Using CP2K 2026.2, the lattice parameter a and minimum direct gap of 10 crystals of space group I4/mmm that contain oxygen were calculated with optB88-vdW. The results are set out in the table below.

```
crystal    a (Å)  minimum direct gap (eV)
Ba3Zr2O7  4.2341                      3.3
Sr2HfO4   4.0834                      4.0
Ba2TiO4   4.0414                      2.0
Ba2SnO4   4.2284                      2.5
Sr2ZrO4   4.1443                      3.4
Ba2ZrO4   4.2244                      3.3
Ba2PbO4   4.3842                      1.4
Ba2HfO4   4.1707                      3.7
BaO2      3.8319                      2.5
Sr2TiO4   3.9108                      2.2
```

Knowing the lattice parameter a of a crystal in this table tells us little about its minimum direct gap. Along Sr2TiO4 3.9108 Å, Sr2ZrO4 4.1443 Å, Sr2HfO4 4.0834 Å, where one element moves down its group while the rest stay the same, the lattice parameter a follows no consistent direction. Looking down the column for lattice parameter a, we find the largest value for Ba2PbO4 (4.3842 Å) and the smallest for BaO2 (3.8319 Å).